## Crystals of three elements: Fermi velocity and mean nearest-neighbour distance

Calculations with LDA in ABINIT gave the Fermi velocity and mean nearest-neighbour distance of the 7 crystals of three elements in this table.

| crystal | structure | mean Fermi velocity (×10⁵ m/s) | mean nearest-neighbour distance (Å) |
|---|---|---|---|
| TiTaN2 | P-3m1 | 3.6 | 2.143 |
| HfTaC2 | P4/mmm | 8.0 | 2.235 |
| MgInNi2 | Heusler | 6.0 | 2.607 |
| InNiBi | half-Heusler | 7.9 | 2.718 |
| Li2AuSn | F-43m | 10.9 | 2.755 |
| CdAgSb | half-Heusler | 9.4 | 2.806 |
| MgAgBi | half-Heusler | 8.5 | 2.842 |

Where the Fermi velocity is higher, the mean nearest-neighbour distance tends to be larger as well. Compare Li2AuSn and MgAgBi: Li2AuSn has the higher Fermi velocity (10.9 ×10⁵ m/s, 8.5 ×10⁵ m/s), but the smaller mean nearest-neighbour distance (2.755 Å, 2.842 Å). MgAgBi has the largest mean nearest-neighbour distance in the table, 2.842 Å. TiTaN2 has the smallest mean nearest-neighbour distance, 2.143 Å.